### Calculated densities for crystals that contain nickel

This table holds densities for 11 crystals that contain nickel. The values come from PBE calculations in VASP 6.6.1. Mean atomic masses are taken from the formula and were not calculated.

| crystal | structure | density (g/cm³) | mean atomic mass (u) |
|---|---|---|---|
| NiPt7Si8 | Pm | 11.42 | 103 |
| ZnFeNiAu | Pmm2 | 11.30 | 94 |
| Ni3Bi4 | C2/m | 11.16 | 145 |
| CoNiPd | P-6m2 | 9.79 | 75 |
| NiPdSn2 | P2_1/m | 8.95 | 101 |
| NiPd2PtSi4 | Pm | 8.31 | 72 |
| CeAlNi4 | Cmmm | 7.71 | 67 |
| Zr2NiPtSi4 | Pm | 7.46 | 69 |
| Ni2CuO3 | Cmcm | 6.64 | 38 |
| CoNiSi2As2 | R3m | 6.03 | 54 |
| Ni2PdRuSi8 | P4/mmm | 5.25 | 46 |

As a rule, a higher mean atomic mass goes with a higher density in this table. Ni3Bi4 runs against this: its mean atomic mass is higher than that of NiPt7Si8 (145 u against 103 u), but its density is lower (11.16 g/cm³ against 11.42 g/cm³). The density of NiPt7Si8 is 11.42 g/cm³, that of NiPdSn2 8.95 g/cm³, although their mean atomic mass is nearly the same (103 u against 101 u).